Crystals of space group P4/nmm: band gap and mean nearest-neighbour distance

Here 9 crystals of space group P4/nmm are set side by side by their band gap and mean nearest-neighbour distance. Every value was computed with rev-vdW-DF2 using VASP.

```
crystal  band gap (eV)  mean nearest-neighbour distance (Å)
BaGeBr4            2.3                                2.887
BaClF              5.3                                2.827
Sn2PbO3            0.4                                2.267
CuPbO2             0.0                                2.055
CaClF              5.6                                2.552
ZnCu2O3            0.0                                1.966
SrSn2O3            0.0                                2.264
SrClF              5.8                                2.689
LaSnO              0.0                                2.628
```

Replacing a single element with the next one down its group does not change the band gap in one consistent direction: CaClF 5.6 eV, SrClF 5.8 eV, BaClF 5.3 eV. Broadly speaking, a larger mean nearest-neighbour distance goes hand in hand with a larger band gap in this table. The trend does not always hold. BaGeBr4 has a larger mean nearest-neighbour distance than CaClF (2.887 Å against 2.552 Å), yet its band gap is smaller: 2.3 eV compared with 5.6 eV. The same kind of departure appears for LaSnO and Sn2PbO3. Here LaSnO is the crystal with the larger mean nearest-neighbour distance, at 2.628 Å rather than 2.267 Å, but its band gap, 0.0 eV, is smaller than the 0.4 eV of Sn2PbO3. Averaged over the 3 crystals that contain chlorine, the band gap comes to 5.6 eV. The remaining crystals average 0.4 eV.